### Substitution energy, distance to the site's neighbours and change in volume per atom of copper-doped crystals

For this table I ran SevenNet 0.13.0 with SevenNet-0 on 9 copper-doped crystals and took their substitution energy, distance to the site's neighbours and change in volume per atom from the output.

| crystal | crystal structure | defect | substitution energy (eV) | mean distance to neighbours (Å) | change in volume (%) |
|---|---|---|---|---|---|
| Pd | fcc | Cu-doped, cell of 27 atoms | −0.2 | 2.769 | −0.806 |
| TiCo2 | cubic Laves | Cu-doped, cell of 24 atoms | 0.6 | 2.361 | 0.407 |
| Sn3PbTe4 | Cmmm | Cu-doped, cell of 32 atoms | 0.8 | 3.054 | −0.650 |
| Fe2B | I4/mcm | Cu-doped, cell of 24 atoms | 1.6 | 2.532 | 1.175 |
| BeCo | CsCl type | Cu-doped, cell of 32 atoms | 1.6 | 2.363 | 1.515 |
| Mg3ZnO4 | P2/m | Cu-doped, cell of 32 atoms | 1.8 | 2.157 | −0.212 |
| Zn2SiSnO6 | R3 | Cu-doped, cell of 40 atoms | 2.3 | 2.193 | −0.151 |
| MgRh2O4 | spinel | Cu-doped, cell of 56 atoms | 4.0 | 2.053 | −0.111 |
| HfO2 | P2_1/c | Cu-doped, cell of 24 atoms | 11.7 | 2.147 | −0.469 |

As far as I can see, distance to the site's neighbours tends to drop as substitution energy rises in this set. I'd point out Cu-doped Fe2B and Cu-doped TiCo2 as a counterexample. Cu-doped Fe2B has a substitution energy of 1.6 eV and Cu-doped TiCo2 one of 0.6 eV, while their distances to the site's neighbours are 2.532 Å and 2.361 Å, so the distance to the site's neighbours of Cu-doped Fe2B is larger.

For the 4 crystals that contain oxygen I get a mean distance to the site's neighbours of 2.138 Å, against 2.616 Å for all the others. The spread in distance to the site's neighbours is set by Cu-doped Sn3PbTe4, at 3.054 Å, and Cu-doped MgRh2O4, at 2.053 Å. All defects here are neutral. I computed their energies with atoms exchanged with the pure elements.